Calculations with PBEsol in VASP gave the ionisation energy, electron affinity, band gap and surface energy of 9 films that contain selenium, which are collected in this table.

<table>
<tr><th>crystal</th><th>crystal structure</th><th>film</th><th>ionisation energy (eV)</th><th>electron affinity (eV)</th><th>band gap (eV)</th><th>surface energy (J/m²)</th></tr>
<tr><td>SrSe(110)</td><td>rock salt</td><td>15.4 Å</td><td>4.11</td><td>2.4</td><td>1.724</td><td>0.80</td></tr>
<tr><td>Zn4Se3S(11-20)</td><td>R3m</td><td>5.9 Å</td><td>5.74</td><td>3.7</td><td>2.017</td><td>0.45</td></tr>
<tr><td>MgCdSeS(11-20)</td><td>P3m1</td><td>16.7 Å</td><td>6.20</td><td>4.2</td><td>1.984</td><td>0.42</td></tr>
<tr><td>MgCdSe2(110)</td><td>I-42d</td><td>17.0 Å</td><td>6.03</td><td>4.3</td><td>1.774</td><td>0.42</td></tr>
<tr><td>HgCdSe2(11-20)</td><td>P3m1</td><td>6.5 Å</td><td>5.68</td><td>4.3</td><td>1.380</td><td>0.25</td></tr>
<tr><td>ZnHgTeSe(11-20)</td><td>R3m</td><td>8.6 Å</td><td>5.30</td><td>4.4</td><td>0.927</td><td>0.25</td></tr>
<tr><td>AlGaSe3(010)</td><td>Cm</td><td>7.6 Å</td><td>5.34</td><td>4.4</td><td>0.961</td><td>0.29</td></tr>
<tr><td>Hg5Te3Se2(11-20)</td><td>R3m</td><td>9.0 Å</td><td>5.04</td><td>4.5</td><td>0.582</td><td>0.15</td></tr>
<tr><td>Hg2TeSe(11-20)</td><td>R3m</td><td>9.0 Å</td><td>5.07</td><td>4.5</td><td>0.562</td><td>0.15</td></tr>
</table>

- No crystal in the table had an ionisation energy above that of MgCdSeS(11-20), which was 6.20 eV, or below that of SrSe(110), which was 4.11 eV.
- The ionisation energy tended to follow the band gap. Crystals whose band gap was larger generally showed a higher ionisation energy.
- One counterexample was SrSe(110), whose band gap of 1.724 eV was larger than that of ZnHgTeSe(11-20), at 0.927 eV. Its ionisation energy, 4.11 eV, was nevertheless lower than the 5.30 eV found for ZnHgTeSe(11-20).
- Of the crystals in the table, 3 contain cadmium. Their ionisation energy averaged 5.97 eV, whereas the others averaged 5.10 eV.